Calculated values of mean nearest-neighbour distance and density for 14 crystals of 5 elements are collected in the table. The calculations used SevenNet-0 in SevenNet 0.13.0. Only the formula is needed for the mean atomic mass, so this column is not a calculated result. Not all of these crystals are known to exist outside calculations. Results of this kind do not show which ones can be made.

```
crystal               mean nearest-neighbour distance (Å)  mean atomic mass (u)  density (g/cm³)
Y2Re4SiGeC2 (Amm2)                                   2.22                 104.7             10.9
HfTiTaNbN4 (P2)                                      2.16                  69.5             10.7
ZrHfTiNbSi4 (Pm)                                     2.55                  65.4              6.6
SrDyCdSbO6 (F-43m)                                   2.20                  58.0              6.6
BaSrRuSnO6 (I-4)                                     2.18                  54.1              6.5
Li2TaNbP2Cl2 (P-6m2)                                 2.52                  52.6              5.4
BaSrZrNbO6 (Pmmm)                                    2.24                  50.5              5.8
MgZnGaAgS4 (I-4)                                     2.37                  49.4              3.7
ZnCdGeSnO6 (R3)                                      1.95                  46.5              6.1
K2Li2Ta3NbO12 (R3)                                   2.02                  46.0              6.0
LaScTiSnO6 (F-43m)                                   2.14                  44.6              5.7
ZnCdSiGeO6 (R3)                                      1.88                  37.4              5.9
CsKNClO8 (I-4m2)                                     1.69                  29.1              2.8
Li4Mg2SiGeO8 (Pm)                                    1.81                  19.1              2.9
```

Crystals with a higher mean atomic mass mostly have a larger mean nearest-neighbour distance as well, though not without exceptions. Against the trend, the mean nearest-neighbour distance of HfTiTaNbN4 (2.16 Å) is smaller than that of MgZnGaAgS4 (2.37 Å), even though the mean atomic mass of HfTiTaNbN4 is higher, 69.5 u against 49.4 u. Y2Re4SiGeC2 and Li2TaNbP2Cl2 also go against the tendency. The mean atomic mass of Y2Re4SiGeC2 is higher, 104.7 u compared with 52.6 u, but the mean nearest-neighbour distance of Y2Re4SiGeC2 is smaller, 2.22 Å compared with 2.52 Å. At the top of the range, ZrHfTiNbSi4 reaches a mean nearest-neighbour distance of 2.55 Å. At the bottom stands CsKNClO8 with 1.69 Å.